For 8 crystals of space group I4mm, the table gives the formation energy, Young's modulus and transverse speed of sound as calculated with PBEsol in the unnamed code.

| crystal | formation energy (eV/atom) | Young's modulus (GPa) | transverse speed of sound (km/s) |
|---|---|---|---|
| Ta4CrRu3N4 | −0.712 | 420 | 3.47 |
| ZrTi2N2O | −2.066 | 350 | 4.71 |
| Ta4Cr3RuN4 | −0.838 | 455 | 3.72 |
| Cs2PtClF5 | −2.043 | 18 | 1.19 |
| Ta4Se3SN4 | −0.869 | 176 | 2.45 |
| SrNiGe3 | −0.531 | 115 | 2.64 |
| Ti2Al2RhIrRu2 | −0.903 | 292 | 3.41 |
| ZrTaCu | 0.032 | 94 | 1.75 |

The crystals with a higher transverse speed of sound mostly also have a higher Young's modulus. ZrTi2N2O runs against this tendency: its transverse speed of sound is higher than that of Ta4CrRu3N4 (4.71 km/s vs. 3.47 km/s), but its Young's modulus is lower (350 GPa vs. 420 GPa). Of all entries, Ta4Cr3RuN4 has the highest Young's modulus and Cs2PtClF5 the lowest Young's modulus, with 455 GPa and 18 GPa.